The following table gives calculated values for 6 crystals of space group F-43m: the lattice parameter a and minimum direct gap, obtained with revPBE in SIESTA 5.4.2. Note on the mass column: these values follow from the formulas and are not calculated results.

| crystal | mean atomic mass (u) | a (Å) | minimum direct gap (eV) |
|---|---|---|---|
| CsClO4 | 38.73 | 8.2232 | 5.253 |
| HfGeO4 | 52.52 | 8.5890 | 4.688 |
| TiGeO4 | 30.75 | 8.2885 | 4.067 |
| SiGeO4 | 27.45 | 7.8132 | 3.558 |
| SnSiO4 | 35.13 | 8.2810 | 2.253 |
| GeSnO4 | 42.56 | 8.5921 | 1.037 |

As a tendency, a higher mean atomic mass goes with a larger lattice parameter a. A few crystals may depart from it. Not every pair follows the tendency. CsClO4 has the higher mean atomic mass (38.73 u, compared with 30.75 u for TiGeO4), yet its lattice parameter a is smaller (8.2232 Å, compared with 8.2885 Å). The lattice parameter a ranges from 7.8132 Å for SiGeO4 to 8.5921 Å for GeSnO4.